For 7 crystals of space group Pmm2 that contain arsenic I computed the lattice thermal conductivity at 300 K and formation energy with PBEsol in the unnamed plane-wave code, and the results are collected in the table below.

| crystal | lattice thermal conductivity at 300 K (W/(m K)) | formation energy (eV/atom) |
|---|---|---|
| Al3GaAsP3 | 38 | -0.49 |
| Al3InAsP3 | 27 | -0.44 |
| Ga2In2AsP3 | 26 | -0.27 |
| GaIn5AsP5 | 21 | -0.22 |
| GaIn3As4 | 14 | -0.21 |
| Ga2In2Sb3As | 9 | -0.11 |
| Ga2In2Bi3As | 3 | 0.02 |

Of all the entries, Ga2In2Bi3As shows the highest formation energy (0.02 eV/atom) and Al3GaAsP3 the lowest (-0.49 eV/atom). The ranking by formation energy is the precise reverse of the ranking by lattice thermal conductivity at 300 K here. Averaged over the 4 entries that contain phosphorus, the formation energy is -0.35 eV/atom, while the remaining crystals average -0.10 eV/atom.